# Results for films with (001) faces that contain nitrogen: ionisation energy, electron affinity and band gap

The table lists ionisation energy, electron affinity and band gap for 10 films with (001) faces that contain nitrogen, calculated with r2SCAN in the unnamed code.

| crystal | crystal structure | film | ionisation energy (eV) | electron affinity (eV) | band gap (eV) |
|---|---|---|---|---|---|
| Sr10H2N5F3(001) | – | 13 Å, H at the surface | 2.6 | 1.1 | 1.47 |
| Li4HN(001) | I4_1/a | 7.4 Å | 2.4 | 1.2 | 1.23 |
| Ca2PN3(001) | Cmce | 16.8 Å | 4.2 | 1.3 | 2.97 |
| Sr2NF(001) | Fd-3m | 5.3 Å | 2.3 | 1.5 | 0.85 |
| Sr10N5Cl2F3(001) | – | 13 Å, Cl at the surface | 3.3 | 1.8 | 1.50 |
| Sr10Br2N5F3(001) | – | 13 Å, Br at the surface | 3.9 | 2.5 | 1.37 |
| YSc2N3(001) | Cmcm | 7.0 Å | 3.4 | 2.6 | 0.76 |
| Ca2VN3(001) | C2/c | 17.2 Å | 4.6 | 2.7 | 1.85 |
| ScN(001) | rock salt | 6.8 Å | 3.6 | 3.1 | 0.54 |
| GeN2(001) | Pa-3 | 7.0 Å | 5.1 | 3.8 | 1.35 |

- Of all entries, GeN2(001) has the largest electron affinity at 3.8 eV, while Sr10H2N5F3(001) has the smallest at 1.1 eV.
- In most cases a larger electron affinity comes with a higher ionisation energy.
- The comparison between YSc2N3(001) and Ca2PN3(001) breaks the pattern. The electron affinity is 2.6 eV for YSc2N3(001) and 1.3 eV for Ca2PN3(001), but the ionisation energy of YSc2N3(001), 3.4 eV, is lower than the 4.2 eV found for Ca2PN3(001).
- Sr2NF(001) against Sr10H2N5F3(001) breaks the tendency too. The electron affinity of Sr2NF(001) is larger (1.5 eV vs. 1.1 eV), but its ionisation energy, 2.3 eV, is lower than the 2.6 eV of Sr10H2N5F3(001).